Band gap and effective hole mass in a set of crystals of space group P3m1

Using SIESTA 5.4.2 with AM05, we calculated the band gap and effective hole mass for 10 crystals of space group P3m1. The table shows what came out. The crystal structures had been relaxed with PBE before these calculations.

```
crystal,band gap (eV),hole mass (mₑ)
La2LuYO6,4.00,1.09
Sc3Al2BN6,2.67,1.80
GaAlN2,2.66,0.60
Y3Al2BN6,1.70,2.44
Li3LaSeC,1.64,1.12
Sc3AlIn2N6,1.61,0.86
TiSi3C4,0.99,0.72
ScAlInN3,0.93,0.61
AlGaInN3,0.87,0.52
Zn3GeO4,0.64,2.22
```

For these crystals, the effective hole mass and the band gap seem to vary independently of each other. The effective hole mass is almost identical for GaAlN2 and ScAlInN3, 0.60 mₑ against 0.61 mₑ, yet their band gaps differ clearly, 2.66 eV against 0.93 eV. Band gaps calculated with AM05 are usually smaller than measured ones. These calculations say nothing about whether every crystal here can be synthesised. Some of them are known only from calculations.